The table below lists the change in volume per atom, gap between filled and empty levels and distance to the site's neighbours of 9 point defects in crystals that contain oxygen, calculated with HSE06 in the unnamed code.

| crystal | crystal structure | defect | change in volume (%) | gap between filled and empty levels (eV) | mean distance to neighbours (Å) |
|---|---|---|---|---|---|
| Ga4GeO8 | C2/m | Se-doped, cell of 39 atoms | 2.084 | 3.4 | 2.39 |
| BaZn2O3 | Immm | 10% In | 3.068 | 0.0 | 2.15 |
| Sr2ZnCu2S2O2 | I4/mmm | 25% Cl | 5.315 | 0.0 | 2.92 |
| CaWO4 | I4_1/a | 10% Mg | −1.600 | 5.7 | 2.37 |
| LuVO4 | I4_1/a | 12.5% Se | 16.330 | 2.5 | 2.27 |
| SrO2 | Cmcm | 25% Ba | 5.463 | 4.3 | 2.65 |
| HfO2 | P4_2/nmc | 25% Fe | −0.781 | 1.8 | 1.80 |
| GeO2 | P3_121 | 2.08% Se | 2.496 | 3.5 | 2.28 |
| Ta2O5 | Cmmm | 3.33% Se | 0.328 | 2.5 | 2.57 |

Within this set, the change in volume per atom does not follow the gap between filled and empty levels in any clear way.